The following table gathers calculated net spin moments per atom for 12 crystals that contain selenium. The calculations were performed in FLEUR at the PBEsol level. Before these calculations, the structures were relaxed using PBE. Unlike the other columns, the mean atomic mass is fixed by the formula alone and was not calculated.

```
crystal            mean atomic mass (u)  net moment per atom (μB)
NiSe (rock salt)                   68.8                      0.00
MnCdSe2 (R-3m)                     81.3                      0.00
VCrSe2 (C2/m)                      65.2                      0.00
TaVTe4Se4 (P2)                    105.8                      0.03
FeNiTeSe (P3m1)                    80.3                      0.56
Cr2CuSe4 (spinel)                  69.1                      0.74
CrAgSe2 (R3m)                      79.5                      0.75
CrAgSeS (R3m)                      67.7                      0.75
VSe (NiAs type)                    65.0                      1.11
Mn2TeSe (R3m)                      79.1                      2.45
Mn2TeSe (P3m1)                     79.1                      2.48
EuSe (rock salt)                  115.5                      3.48
```

As far as these crystals are concerned, the net spin moment per atom and the mean atomic mass seem to vary independently.